For each of 18 oxygen vacancies, the table gives defect formation energy, maximum shift of a host atom, maximum gap near the Fermi level and outward shift of the neighbours. These are PBE results obtained with VASP.

```
crystal    crystal structure                                               defect  defect formation energy (eV)  max. shift of a host atom (Å)  max. gap near the Fermi level (eV)  mean outward shift of neighbours (Å)
ZnO              zinc blende                          O vacancy, cell of 31 atoms                          0.84                            0.2                                1.73                                  −0.2
SiO2                   P2_13            O vacancy (site 1 of 2), cell of 23 atoms                          1.07                            0.8                                5.55                                  −0.3
ZrHfCd2O6                 R3            O vacancy (4-fold site), cell of 29 atoms                          3.22                            0.7                                1.67                                  −0.2
SiGeSn2O8               Cmmm           O vacancy (next to 1 Si), cell of 23 atoms                          3.38                            0.2                                1.34                                   0.2
LiHO                       –                   O vacancy, sheet, cell of 23 atoms                          4.13                            1.1                                3.33                                  −1.1
Si2GeSnO8               Cmm2  O vacancy (next to 1 Ge and 2 Si), cell of 23 atoms                          4.17                            0.5                                1.96                                   0.0
La2TiZnO6                R-3                          O vacancy, cell of 29 atoms                          4.85                            0.7                                1.33                                  −0.2
NbBO4               I4_1/amd                          O vacancy, cell of 35 atoms                          4.99                            0.2                                1.91                                   0.2
TaNbO5                    Pm            O vacancy (site 3 of 5), cell of 27 atoms                          5.37                            0.2                                1.52                                   0.0
SrTi2PbO6               Pmm2            O vacancy (site 1 of 4), cell of 29 atoms                          5.57                            0.1                                2.29                                   0.1
MgZnAl4O8              F-43m  O vacancy (next to 3 Al and 1 Zn), cell of 27 atoms                          5.59                            0.5                                2.53                                  −0.1
Hf2TiSiO8               Cmm2            O vacancy (site 2 of 4), cell of 23 atoms                          5.64                            0.5                                2.03                                   0.3
Ta2O5                   Pbam            O vacancy (site 1 of 3), cell of 27 atoms                          5.93                            0.2                                2.53                                   0.0
AlGaIn2O6              P-6m2           O vacancy (next to 3 Al), cell of 29 atoms                          5.96                            0.1                                0.78                                   0.1
La5YO9                  P3m1            O vacancy (site 2 of 9), cell of 44 atoms                          6.54                            0.1                                3.03                                   0.1
Li6BrClO2             P4/mmm                          O vacancy, cell of 29 atoms                          6.55                            0.1                                2.68                                   0.1
Al4SiO8                 C2/m           O vacancy (next to 4 Al), cell of 25 atoms                          6.59                            0.3                                3.39                                   0.0
Mg2Zr3O8              P6_3mc  O vacancy (next to 1 Mg and 3 Zr), cell of 25 atoms                          6.81                            0.2                                1.93                                   0.0
```

The largest maximum gap near the Fermi level belongs to the O vacancy in SiO2, at 5.55 eV. The smallest belongs to the O vacancy in AlGaIn2O6, at 0.78 eV. The data show no clear dependence of maximum gap near the Fermi level on defect formation energy.

Defect energies are for neutral defects, with atoms exchanged with the pure elements.